Table of maximum atomic spin moment, volume per atom and formation energy for crystals of space group Fmm2

Below are the maximum atomic spin moment, volume per atom and formation energy of 13 crystals of space group Fmm2. The calculations used PBE as implemented in VASP 6.6.1.

```
crystal       max. spin moment of an atom (μB)  volume per atom (Å³)  formation energy (eV/atom)
Zr2Ti2Fe4Ge7                              1.41                  15.0                       -0.49
MnCu2SnSe2S2                              4.11                  22.4                       -0.37
FeNi3B2                                   1.88                   8.9                       -0.25
FePt3B2                                   2.57                  11.8                        0.00
FeCo3B2                                   2.15                   8.8                       -0.26
FeIr2Sn7                                  0.00                  20.9                       -0.16
Ni2OsSn7                                  0.00                  21.0                       -0.03
ScAl4Fe4Sn4                               1.65                  16.9                       -0.02
Cd9Co2Ag2                                 1.61                  19.5                        0.13
Fe5SiC2                                   1.47                   9.3                        0.09
Co3NiB2                                   0.88                   8.7                       -0.23
FePd3B2                                   2.56                  11.4                       -0.03
Zn10Fe2Co                                 2.30                  14.0                       -0.03
```

Sorting the rows by maximum atomic spin moment leaves the volume per atom without any recognisable pattern. In the series FeNi3B2 1.88 μB, FePd3B2 2.56 μB, FePt3B2 2.57 μB, one element moves down its group and the maximum atomic spin moment rises at each step. For the 3 entries that contain nickel, the mean maximum atomic spin moment comes to 0.92 μB. The other entries average 1.98 μB.